For 11 point defects in crystals that contain mercury, the distance to the site's neighbours, maximum gap near the Fermi level and change in volume per atom were calculated with PBEsol in the unnamed code, and the results are collected in the following table.

```
crystal	crystal structure	defect	mean distance to neighbours (Å)	max. gap near the Fermi level (eV)	change in volume (%)
ZnCdHgTe3	P3m1	Bi-doped, −2.4% biaxial strain in the (0001) plane, cell of 24 atoms	3.01	0.292	3.35
Hg2SiGeP4	I-4	Te-doped, cell of 40 atoms	2.75	0.487	2.67
HgS	zinc blende	Pb-doped, cell of 32 atoms	2.79	0.332	1.90
Zn2CdHgTe2Se2	Pm	25% Sb	2.95	0.236	1.41
CaHgSO	P6_3mc	12.5% F, +1.6% biaxial strain in the (0001) plane	2.56	0.689	1.27
ZnCd3HgTe5	Cm	In-doped, cell of 30 atoms	2.85	0.259	1.23
MgHgTe2	I-42d	Cl-doped, cell of 40 atoms	3.06	0.816	0.82
Mg3Zn2HgO6	C2	N-doped, cell of 36 atoms	2.02	0.473	0.25
CdHgS2	Pna2_1	P-doped, cell of 32 atoms	2.46	0.225	-0.18
Ga2HgSe4	I-4	S-doped, cell of 35 atoms	2.39	0.944	-0.60
Ag2HgSnSe2S2	C2	25% Au	2.66	0.431	-1.23
```

When the entries are compared, no systematic connection is found between the maximum gap near the Fermi level and the distance to the site's neighbours.